Density, band gap and mean nearest-neighbour distance for crystals of space group Cc

For a first look at crystals of space group Cc, the table shows the density, band gap and mean nearest-neighbour distance of 10 of them, as calculated with LDA in VASP. One column is different from the rest: the mean atomic mass follows from the formula and is not a calculated result.

| crystal | mean atomic mass (u) | density (g/cm³) | band gap (eV) | mean nearest-neighbour distance (Å) |
|---|---|---|---|---|
| Cu2SnS3 | 57 | 4.973 | 0.0 | 2.27 |
| Li2SO3 | 16 | 2.599 | 4.7 | 1.66 |
| Ga2Te3 | 104 | 5.838 | 0.5 | 2.58 |
| PdPtSi2 | 89 | 10.211 | 0.0 | 2.42 |
| Ag2GeS3 | 64 | 5.106 | 0.3 | 2.29 |
| Li2SeO3 | 23 | 3.615 | 3.6 | 1.79 |
| Cs2MgSbI | 108 | 4.111 | 1.0 | 3.18 |
| SiO2 | 20 | 2.236 | 5.5 | 1.61 |
| Li2TeO3 | 32 | 4.471 | 2.6 | 1.91 |
| GaIn2P3 | 65 | 4.732 | 0.9 | 2.40 |

- Look at the series Li2SO3 4.7 eV, Li2SeO3 3.6 eV, Li2TeO3 2.6 eV. Only one element is swapped, each time for the next one down its group, and the band gap goes down every time.
- Crystals with a higher density mostly have a smaller band gap.
- Here is one case that does not fit: the density is 5.838 g/cm³ for Ga2Te3 and 4.973 g/cm³ for Cu2SnS3, while the band gap is 0.5 eV for Ga2Te3 and 0.0 eV for Cu2SnS3, so Ga2Te3 has the larger band gap of the two.
- Averaged over the 4 crystals that contain oxygen, the band gap is 4.1 eV. Over all the others, it is 0.5 eV.